## Table of minimum direct gaps for crystals of space group P6_3/mmc

We calculated minimum direct gaps for 13 crystals of space group P6_3/mmc. The method was HSE06. The program was the unnamed code. The results are listed below. Before these calculations, all structures had been relaxed with PBEsol. Mean atomic masses were not calculated by the method. They are taken from the formula.

| crystal | minimum direct gap (eV) | mean atomic mass (u) |
|---|---|---|
| InTlS2 | 2.0 | 95.8 |
| ScTlS2 | 2.6 | 78.4 |
| InCuO2 | 2.6 | 52.6 |
| TlBiS2 | 0.9 | 119.4 |
| HgS | 0.4 | 116.3 |
| AlInO3 | 4.3 | 38.0 |
| Na3Sb | 1.1 | 47.7 |
| GaCuO2 | 3.8 | 41.3 |
| GaInO3 | 3.5 | 46.5 |
| CoAgO2 | 3.1 | 49.7 |
| AlCuO2 | 4.0 | 30.6 |
| ScInO3 | 3.9 | 41.6 |
| Si | 1.7 | 28.1 |

The minimum direct gap ranges from 0.4 eV for HgS to 4.3 eV for AlInO3. Crystals with a higher mean atomic mass mostly have a smaller minimum direct gap.

GaInO3 and Si are one exception to this. The mean atomic mass of GaInO3 is higher (46.5 u against 28.1 u). Its minimum direct gap is larger (3.5 eV against 1.7 eV). The series AlCuO2 4.0 eV, GaCuO2 3.8 eV, InCuO2 2.6 eV replaces one element by the next one down its group. Each step lowers the minimum direct gap. The mean minimum direct gap is 3.6 eV for the 7 crystals that contain oxygen. For the remaining crystals it is 1.4 eV.